**Crystals of four elements: minimum optical phonon frequency, volume per atom, formation energy and maximum zone-centre phonon frequency without LO shift**

For 12 crystals of four elements, the table gives the minimum optical phonon frequency, volume per atom, formation energy and maximum zone-centre phonon frequency without LO shift as calculated with MACE-MPA-0 in MACE.

```
crystal     structure  min. optical phonon at Γ (cm⁻¹)  volume per atom (Å³)  formation energy (eV/atom)  max. phonon at Γ, no LO shift (cm⁻¹)
CaSc2Si2O8      P-3c1                            42.88                14.947                       −3.28                                  1058
Li2ScInO4       P-3m1                          −132.32                13.438                       −2.35                                   856
Ca2ScAuO4      P4/mmm                          −155.24                14.121                       −2.26                                   587
Sc2TaN3O         Immm                          −219.51                12.795                       −1.55                                   828
YAl2GaN4           Pm                           105.69                12.685                       −1.10                                   702
Mg2Pb3SeS4        R3m                            29.68                23.960                       −0.83                                   288
HfPtSn2Se8       C2/m                           −29.85                26.902                       −0.57                                   194
Al4AsP2N          R3m                            64.27                18.672                       −0.56                                   661
ZrAg2WS6           R3                            43.81                20.664                       −0.49                                   413
GaCu2BS4        I-42m                            87.06                16.597                       −0.43                                   539
MnFePd5Pt        Pmmm                            66.95                15.071                       −0.20                                   206
Mn2AlGaGe2       P4mm                           106.70                14.852                       −0.20                                   286
```

In most cases, a crystal whose maximum zone-centre phonon frequency without LO shift is higher has a lower formation energy. Compare GaCu2BS4 with HfPtSn2Se8: the maximum zone-centre phonon frequency without LO shift is 539 cm⁻¹ and 194 cm⁻¹, so GaCu2BS4 has the higher maximum zone-centre phonon frequency without LO shift. The formation energy of GaCu2BS4 (−0.43 eV/atom) is nevertheless higher than that of HfPtSn2Se8 (−0.57 eV/atom). Another counterexample: the maximum zone-centre phonon frequency without LO shift is higher for YAl2GaN4 (702 cm⁻¹) than for Ca2ScAuO4 (587 cm⁻¹), whereas the formation energy is higher for YAl2GaN4 (−1.10 eV/atom) than for Ca2ScAuO4 (−2.26 eV/atom). Averaged over the 4 crystals that contain oxygen, the formation energy is −2.36 eV/atom. Averaged over the others, it is −0.55 eV/atom.

Convention: a minus sign on a phonon frequency marks it as imaginary. Any such value means that the structure, as given, is not stable.